## Crystals that contain cadmium: band gaps

Calculated values of band gaps for 9 crystals that contain cadmium are collected in the table. The calculations used r2SCAN0 in VASP 6.6.1. The crystal structures were relaxed beforehand with another method, PBEsol. The mean atomic mass is not a result of the calculations but follows directly from the formula.

```
crystal     structure  band gap (eV)  mean atomic mass (u)
K2ZnCdP2        P-6m2            2.0                 52.99
Mg3CdO4         P-43m            4.7                 31.17
Cd2HgTe2S        P3m1            1.6                118.78
CdPtF6            R-3            5.5                 52.68
CdF2         fluorite            6.4                 50.14
CdPbS2           R-3m            2.3                 95.93
Cs2CdHgBr6      P-3m1            4.0                105.82
CsCdBr3      P6_3/mmc            5.3                 97.01
Mg3CdF8          Amm2            8.3                 28.11
```

With 8.3 eV, Mg3CdF8 has the largest band gap in the table, while Cd2HgTe2S has the smallest, 1.6 eV. In most cases, the band gap is smaller where the mean atomic mass is higher.

Against the trend, the band gap of CdPtF6 (5.5 eV) is larger than that of Mg3CdO4 (4.7 eV), even though the mean atomic mass of CdPtF6 is higher, 52.68 u against 31.17 u. Comparing Cs2CdHgBr6 with K2ZnCdP2 gives a further exception: the mean atomic mass is higher for Cs2CdHgBr6 (105.82 u) than for K2ZnCdP2 (52.99 u), but the band gap is larger for Cs2CdHgBr6 (4.0 eV) than for K2ZnCdP2 (2.0 eV). For CdPbS2 and CsCdBr3, similar values of mean atomic mass, 95.93 u and 97.01 u, come with distinct values of band gap, 2.3 eV and 5.3 eV.